**Calculated density, lattice parameter a, band gap and formation energy for crystals of space group Im-3m that contain oxygen**

I ran r2SCAN calculations in VASP for 6 crystals of space group Im-3m that contain oxygen and collected their density, lattice parameter a, band gap and formation energy in the table below.

| crystal | density (g/cm³) | a (Å) | band gap (eV) | formation energy (eV/atom) |
|---|---|---|---|---|
| LaSc3Al4O12 | 4.9 | 7.3106 | 2.102 | -3.3189 |
| La3ScAl4O12 | 6.0 | 7.4853 | 2.796 | -3.5538 |
| LaAl4Bi3O12 | 8.3 | 7.5272 | 2.944 | -2.6088 |
| La3Al4BiO12 | 7.1 | 7.5546 | 4.310 | -3.3277 |
| Ca12Si3SnO4 | 2.9 | 9.4751 | 0.174 | -1.6820 |
| Ca12SiSn3O4 | 3.5 | 9.5948 | 0.156 | -1.7689 |

LaAl4Bi3O12 has the highest density in the table, at 8.3 g/cm³, and Ca12Si3SnO4 the lowest density, at 2.9 g/cm³. The data show a positive link between band gap and density, although some crystals may not follow it. Not every crystal fits. Compared with LaAl4Bi3O12, La3Al4BiO12 has a larger band gap (4.310 eV versus 2.944 eV) but a lower density (7.1 g/cm³ versus 8.3 g/cm³).

Some of these crystals exist only on paper, and calculations like these do not show which of them can be made.